The table lists 15 films that contain indium. For each, it gives the electron affinity and minimum direct gap. All values were calculated with HSE06 in VASP 6.6.1. Before these calculations, the structures were relaxed. The method for that step was PBEsol.

```
crystal            crystal structure    film  electron affinity (eV)  minimum direct gap (eV)
AlInO3(11-20)                    R3c  10.3 Å                     4.3                      3.4
In2O3(0001)                     R-3c   7.3 Å                     4.7                      3.1
AlGaInP3(11-20)                 P3m1   4.0 Å                     3.4                      2.9
InAlN2(110)                    I-42d   6.6 Å                     3.9                      2.5
InAs(110)                zinc blende   4.3 Å                     3.3                      2.3
InCuSe2(110)                   I-42d   4.1 Å                     3.7                      2.2
In2SbAs(11-20)                   R3m   4.5 Å                     3.4                      2.1
GaIn2As3(100)                  I-4m2   4.2 Å                     3.6                      1.9
InTlS2(11-20)                   R-3m   7.7 Å                     4.2                      1.8
AlIn2SbAs2(11-20)               P3m1   8.7 Å                     3.7                      1.6
GaInSb2(11-20)                   R3m   8.9 Å                     3.7                      1.5
InN(110)                 zinc blende   5.3 Å                     4.4                      1.5
Al3InBi3As(010)                   Cm   8.9 Å                     3.7                      1.4
ZrInAgTe3(010)                P2_1/m   8.2 Å                     4.1                      1.2
GaInAs2(11-20)                   R3m   6.2 Å                     4.5                      1.2
```

The electron affinity and the minimum direct gap show no clear relation in this table. In2O3(0001) has the largest electron affinity in the table, at 4.7 eV. InAs(110) has the smallest, at 3.3 eV.